Calculated minimum direct gap and mean nearest-neighbour distance for crystals of two elements

The values of minimum direct gap and mean nearest-neighbour distance below were calculated, not measured. They cover 6 crystals of two elements and were obtained with rVV10 in the unnamed code.

```
crystal    structure  minimum direct gap (eV)  mean nearest-neighbour distance (Å)
GeSe2          I-42d                     1.18                                 2.42
AlN          WC type                     1.60                                 2.09
SiO2        fluorite                     1.96                                 1.99
AlN      zinc blende                     4.01                                 1.91
As2Se3          Pnma                     0.54                                 2.50
GaS             R-3m                     1.02                                 2.37
```

Crystals with a larger minimum direct gap mostly have a smaller mean nearest-neighbour distance. One exception involves GeSe2 and GaS. Of the two, GeSe2 has the larger minimum direct gap, 1.18 eV to 1.02 eV. Its mean nearest-neighbour distance, at 2.42 Å, is larger than the 2.37 Å of GaS.